Here are 9 point defects in crystals that contain carbon with their density of states near the Fermi level and maximum shift of a host atom. The values come from r2SCAN calculations run in VASP.

| crystal | crystal structure | defect | DOS within 0.4 eV of the Fermi level (states/eV per atom) | max. shift of a host atom (Å) |
|---|---|---|---|---|
| Si7C | P-43m | Si vacancy (next to 1 C), cell of 31 atoms | 0.18 | 0.4 |
| SiC | Imm2 | Si-on-C antisite (site 3 of 3), cell of 30 atoms | 0.13 | 0.5 |
| TiTa2NbC4 | R3m | Ti-on-Ta antisite (site 2 of 2), cell of 32 atoms | 0.31 | 0.0 |
| Si4GeC3 | Amm2 | Ge-on-Si antisite (next to 2 C), cell of 32 atoms | 0.10 | 0.1 |
| Si2GeSnC2 | P3m1 | Si-on-Sn antisite, cell of 24 atoms | 0.10 | 0.2 |
| Hf2Ta3C5 | R-3m | Ta vacancy (site 2 of 2), cell of 29 atoms | 0.21 | 0.1 |
| YB2C2 | P4/mbm | H interstitial, cell of 31 atoms | 0.14 | 0.2 |
| TaNb2CN2 | P3m1 | Ta-on-Nb antisite (next to 6 N), cell of 24 atoms | 0.38 | 0.0 |
| TiTaCN | R3m | Ti vacancy, cell of 27 atoms | 0.24 | 0.1 |

Averaged over the 4 crystals that contain tantalum, the density of states near the Fermi level is 0.28 states/eV per atom. For the rest it is 0.13 states/eV per atom. Maximum shift of a host atom and density of states near the Fermi level tend to move in opposite directions here. The crystals with a larger maximum shift of a host atom mostly show a lower density of states near the Fermi level. This does not hold for the Si vacancy in Si7C and the Ge-on-Si antisite in Si4GeC3, though: the maximum shift of a host atom of the Si vacancy in Si7C is larger (0.4 Å compared with 0.1 Å), yet its density of states near the Fermi level is higher than that of the Ge-on-Si antisite in Si4GeC3 (0.18 states/eV per atom compared with 0.10 states/eV per atom).